# Minimum direct gaps of crystals that contain cadmium

This table contains 11 crystals that contain cadmium. Their minimum direct gaps were not taken from experiment but calculated with GLLB-SC in GPAW. The crystal structures used here had been relaxed beforehand with PBEsol. No calculation is required for the mean atomic mass, which is fixed by the formula.

```
crystal	structure	minimum direct gap (eV)	mean atomic mass (u)
CdPbSeS	R3m	1.6	107.7
MgCdTe2	I-42d	2.9	98.0
CdHgS2	R3m	1.0	94.3
CaCdAsI	Pmm2	2.5	88.6
ZnCdSe2	Cm	1.8	83.9
ZnCd7S8	P3m1	2.5	69.3
ZnCd2S3	Imm2	2.6	64.4
Be3CdSe3S	R3m	4.2	51.1
Al2CdS4	spinel	4.2	42.1
MgCdF4	Cmmm	8.0	35.5
MgCdC2O6	R-3	7.2	25.7
```

Of all entries, MgCdF4 has the largest minimum direct gap, at 8.0 eV, and CdHgS2 the smallest, at 1.0 eV. For most crystals in the table, a higher mean atomic mass is accompanied by a smaller minimum direct gap. An exception to this tendency is MgCdTe2: its mean atomic mass is higher than that of ZnCdSe2 (98.0 u against 83.9 u), yet its minimum direct gap is larger (2.9 eV against 1.8 eV). The average minimum direct gap differs between the 3 crystals that contain magnesium (6.0 eV) and the rest of the table (2.6 eV).